## Computed volume per atom and band gap of crystals that contain oxygen

Here is a table of 12 crystals that contain oxygen with their volume per atom and band gap, all calculated with r2SCAN in GPAW.

| crystal | volume per atom (Å³) | band gap (eV) |
|---|---|---|
| LaAgO2 (R-3m) | 19.48 | 3.314 |
| NaO (P6_3/mmc) | 16.04 | 0.000 |
| K2SrC2O6 (R-3m) | 14.89 | 4.504 |
| ZrSn2PbO6 (Fm-3m) | 14.53 | 2.161 |
| Sr2RuPbO6 (I4/m) | 13.72 | 0.000 |
| SiGe3N4O2 (P1) | 13.33 | 3.862 |
| TaPbNO2 (P4/mmm) | 13.31 | 0.703 |
| ZrTiSn2O6 (Fm-3m) | 13.06 | 2.132 |
| Sr2HfTiO6 (Fm-3m) | 12.95 | 2.999 |
| CaTiO3 (P4mm) | 11.76 | 2.604 |
| HfO2 (fluorite) | 10.79 | 4.355 |
| CuO (Cmce) | 10.26 | 0.000 |

For these crystals, knowing the volume per atom does not help much in guessing the band gap. SiGe3N4O2 and TaPbNO2 almost match in volume per atom (13.33 Å³, 13.31 Å³), and still the band gap separates them clearly (3.862 eV, 0.703 eV).